## Net spin moments per atom of crystals that contain vanadium

Below are net spin moments per atom of 13 crystals that contain vanadium, calculated with r2SCAN using VASP. The crystal structures were relaxed beforehand with PBE. Mean atomic masses come straight from the formulas, not from the calculations.

```json
[
  {"crystal": "MgVPBr", "structure": "P4/mmm", "mean atomic mass (u)": 46.53, "net moment per atom (μB)": 0.00},
  {"crystal": "HfTi2VO8", "structure": "Pmmm", "mean atomic mass (u)": 37.76, "net moment per atom (μB)": 0.08},
  {"crystal": "Rb4VS4", "structure": "P-43m", "mean atomic mass (u)": 57.89, "net moment per atom (μB)": 0.11},
  {"crystal": "VSnO4", "structure": "I4_1md", "mean atomic mass (u)": 38.94, "net moment per atom (μB)": 0.17},
  {"crystal": "VAl3O6", "structure": "R3", "mean atomic mass (u)": 22.79, "net moment per atom (μB)": 0.20},
  {"crystal": "TiNbVO6", "structure": "Cm", "mean atomic mass (u)": 31.97, "net moment per atom (μB)": 0.22},
  {"crystal": "TaNb2VS8", "structure": "Cmmm", "mean atomic mass (u)": 56.18, "net moment per atom (μB)": 0.24},
  {"crystal": "VO2", "structure": "P4_2/mnm", "mean atomic mass (u)": 27.65, "net moment per atom (μB)": 0.33},
  {"crystal": "VO2", "structure": "I4/m", "mean atomic mass (u)": 27.65, "net moment per atom (μB)": 0.33},
  {"crystal": "V4GaS8", "structure": "F-43m", "mean atomic mass (u)": 40.77, "net moment per atom (μB)": 0.38},
  {"crystal": "VMnO4", "structure": "Pmn2_1", "mean atomic mass (u)": 28.31, "net moment per atom (μB)": 0.67},
  {"crystal": "SrV2", "structure": "P4_332", "mean atomic mass (u)": 63.17, "net moment per atom (μB)": 0.74},
  {"crystal": "VMnO3", "structure": "R-3", "mean atomic mass (u)": 30.78, "net moment per atom (μB)": 0.80}
]
```

The largest net spin moment per atom in the table belongs to VMnO3, at 0.80 μB, and the smallest to MgVPBr, at 0.00 μB. Across these crystals, knowing the net spin moment per atom says little about the mean atomic mass.

Such calculations leave open whether all of these crystals can be made, since some exist only on paper.